**Results for films that contain cadmium: band gap, electron affinity and ionisation energy**

The band gap, electron affinity and ionisation energy of 12 films that contain cadmium were computed in VASP at the PBE+D3(BJ) level and are listed here. Before these calculations, all structures had been relaxed with PBE.

| crystal | crystal structure | film | band gap (eV) | electron affinity (eV) | ionisation energy (eV) |
|---|---|---|---|---|---|
| Sr2ZnCdP2F2(100) | – | 8 Å, Cd at the surface | 0.471 | 3.0 | 3.5 |
| CdSb(001) | Pbca | 13.1 Å | 0.438 | 4.0 | 4.4 |
| CdAs(001) | Pbca | 12.2 Å | 0.369 | 4.1 | 4.5 |
| CdSnTe3(11-20) | R3m | 8.7 Å | 0.763 | 4.0 | 4.8 |
| CdTe(110) | zinc blende | 9.4 Å | 1.397 | 3.9 | 5.3 |
| Cd2TeSe(11-20) | P3m1 | 9.1 Å | 1.484 | 4.1 | 5.6 |
| CdSe(110) | zinc blende | 13.1 Å | 1.124 | 4.6 | 5.7 |
| CdS(10-10) | wurtzite | 3.6 Å | 1.973 | 3.8 | 5.8 |
| Cd2SeS(11-20) | P3m1 | 4.3 Å | 2.234 | 3.8 | 6.0 |
| CdZnS2(11-20) | R3m | 8.0 Å | 1.973 | 4.1 | 6.0 |
| MgCdSe2(11-20) | P3m1 | 8.6 Å | 2.060 | 4.0 | 6.1 |
| MgCdS2(11-20) | P3m1 | 6.2 Å | 2.556 | 3.6 | 6.2 |

Crystals with a larger band gap mostly have a higher ionisation energy as well. Compare Sr2ZnCdP2F2(100) with CdAs(001): the band gap is 0.471 eV against 0.369 eV, while the ionisation energy is 3.5 eV against 4.5 eV, so Sr2ZnCdP2F2(100) has the lower ionisation energy despite the larger band gap. A mean band gap of 2.184 eV holds for the 4 crystals that contain sulfur. The remaining ones average 1.013 eV.